We calculated the lattice parameter a and formation energy of 9 crystals of space group Pm-3m that contain phosphorus with r2SCAN, using VASP 6.6.1. The results are given in the table. The mean atomic mass follows directly from the formula and was not calculated.

```
crystal,a (Å),mean atomic mass (u),formation energy (eV/atom)
Ga3InP4,5.2278,56.0,0.003
Y3GaP4,5.6136,57.5,-1.279
Y3InP4,5.6643,63.2,-1.372
YP6,5.6315,39.2,0.968
Y3AlP4,5.5884,52.2,-1.354
Al4P3N,4.8480,26.9,-0.254
Y3TlP4,5.7007,74.4,-1.259
Sc4As3P,5.4439,54.4,-1.627
Al4AsP3,5.0987,34.5,-0.334
```

There is a tendency for the lattice parameter a to increase with the mean atomic mass. Ga3InP4 and YP6 go against this tendency. The mean atomic mass of Ga3InP4 is higher (56.0 u against 39.2 u), yet its lattice parameter a is smaller (5.2278 Å against 5.6315 Å). In the series Y3AlP4 5.5884 Å, Y3GaP4 5.6136 Å, Y3InP4 5.6643 Å, Y3TlP4 5.7007 Å, the lattice parameter a increases at every step. The lattice parameter a is largest for Y3TlP4 and smallest for Al4P3N. Averaged over the 5 crystals that contain yttrium, the lattice parameter a is 5.6397 Å. The other crystals average 5.1546 Å.